Calculations with LDA in SIESTA gave the band gap, ionisation energy and electron affinity of 8 films that contain mercury, which are listed in the table. The geometries came from an earlier relaxation with PBE.

```
crystal,crystal structure,film,band gap (eV),ionisation energy (eV),electron affinity (eV)
HgTe(10-10),P3_221,11.0 Å,1.02,5.4,4.344
Cd2HgTe2Se(010),Imm2,9.2 Å,1.03,5.4,4.392
ZnHg2Te2Se(100),I-4m2,4.5 Å,1.44,5.5,4.046
MgCd3HgTe5(100),Imm2,4.7 Å,1.89,5.5,3.656
Zn2Hg3Te3Se2(11-20),R3m,4.5 Å,1.87,5.6,3.728
ZnHg2SeS2(11-20),P3m1,8.3 Å,1.18,6.0,4.779
CdHgS2(11-20),P3m1,6.3 Å,1.78,6.2,4.384
Sr3Hg2PbCl12(11-20),–,"8 Å, Hg at the surface",2.42,6.5,4.033
```

The ionisation energy mostly rose with the band gap across the table. Against this, MgCd3HgTe5(100) had a larger band gap than ZnHg2SeS2(11-20) (1.89 eV and 1.18 eV), while its ionisation energy was lower (5.5 eV and 6.0 eV). The 5 crystals that contain tellurium had a mean ionisation energy of 5.5 eV. The others had a mean of 6.2 eV.